**Values of density of states near the Fermi level and work function for films with (11-20) faces**

The following table covers 8 films with (11-20) faces. It shows their calculated density of states near the Fermi level and work function, obtained with WC in SIESTA. Before these calculations, each structure had been relaxed with PBE.

```
crystal,crystal structure,film,DOS within 0.2 eV of the Fermi level (states/eV per atom),work function (eV)
SrAu2(11-20),P6/mmm,12.0 Å,0.27,3.4
InAg(11-20),WC type,9.7 Å,0.38,3.8
BaNa9(11-20),P-6m2,5.8 Å,0.55,1.8
Ti2CN(11-20),R-3m,6.1 Å,0.57,3.4
TaCu(11-20),R-3m,9.8 Å,0.79,3.5
MgPtO2(11-20),R-3m,4.5 Å,0.91,4.3
Fe2TeSe(11-20),P-6m2,6.0 Å,0.97,5.0
CoAg(11-20),R-3m,9.5 Å,1.16,4.0
```

Compare the columns for density of states near the Fermi level and work function. Where the density of states near the Fermi level is higher, the work function is mostly larger too. Not every pair fits. Compare Ti2CN(11-20) (density of states near the Fermi level 0.57 states/eV per atom, work function 3.4 eV) with InAg(11-20) (density of states near the Fermi level 0.38 states/eV per atom, work function 3.8 eV). The density of states near the Fermi level is higher for Ti2CN(11-20), and yet the work function is smaller. The density of states near the Fermi level is highest for CoAg(11-20) (1.16 states/eV per atom) and lowest for SrAu2(11-20) (0.27 states/eV per atom).